# Calculated volume per atom and band gap of crystals of space group I4/mcm that contain oxygen

Here we have 17 crystals of space group I4/mcm that contain oxygen. For each one the table gives the volume per atom and band gap. These are calculated values, from PBE runs in VASP.

```json
[
  {"crystal": "LuAlO3", "volume per atom (Å³)": 10.0, "band gap (eV)": 4.0},
  {"crystal": "AlInO3", "volume per atom (Å³)": 10.3, "band gap (eV)": 0.8},
  {"crystal": "MgTiO3", "volume per atom (Å³)": 10.6, "band gap (eV)": 2.1},
  {"crystal": "CaRuO3", "volume per atom (Å³)": 11.7, "band gap (eV)": 0.0},
  {"crystal": "SrTiO3", "volume per atom (Å³)": 12.2, "band gap (eV)": 1.9},
  {"crystal": "LaTiO3", "volume per atom (Å³)": 12.4, "band gap (eV)": 0.0},
  {"crystal": "SrRuO3", "volume per atom (Å³)": 12.4, "band gap (eV)": 0.0},
  {"crystal": "SrTaNO2", "volume per atom (Å³)": 13.2, "band gap (eV)": 0.8},
  {"crystal": "SrNbO3", "volume per atom (Å³)": 13.3, "band gap (eV)": 0.0},
  {"crystal": "LaScO3", "volume per atom (Å³)": 13.4, "band gap (eV)": 3.3},
  {"crystal": "LuYO3", "volume per atom (Å³)": 13.9, "band gap (eV)": 2.6},
  {"crystal": "SrHfO3", "volume per atom (Å³)": 13.9, "band gap (eV)": 4.1},
  {"crystal": "SrZrO3", "volume per atom (Å³)": 14.2, "band gap (eV)": 3.6},
  {"crystal": "PbZrO3", "volume per atom (Å³)": 14.4, "band gap (eV)": 2.2},
  {"crystal": "LaLuO3", "volume per atom (Å³)": 14.6, "band gap (eV)": 3.0},
  {"crystal": "SrBiNO2", "volume per atom (Å³)": 15.6, "band gap (eV)": 0.0},
  {"crystal": "KO3", "volume per atom (Å³)": 17.5, "band gap (eV)": 0.0}
]
```

Take the series SrTiO3 1.9 eV, SrZrO3 3.6 eV, SrHfO3 4.1 eV. One element is swapped for the next one down its group. Each swap raises the band gap. In this table, knowing the volume per atom of a crystal tells you little about its band gap. The two are not clearly linked.

With PBE, calculated band gaps usually come out below the measured ones. Keep in mind that PBE tends to overestimate volumes a little. So its densities are slightly too low.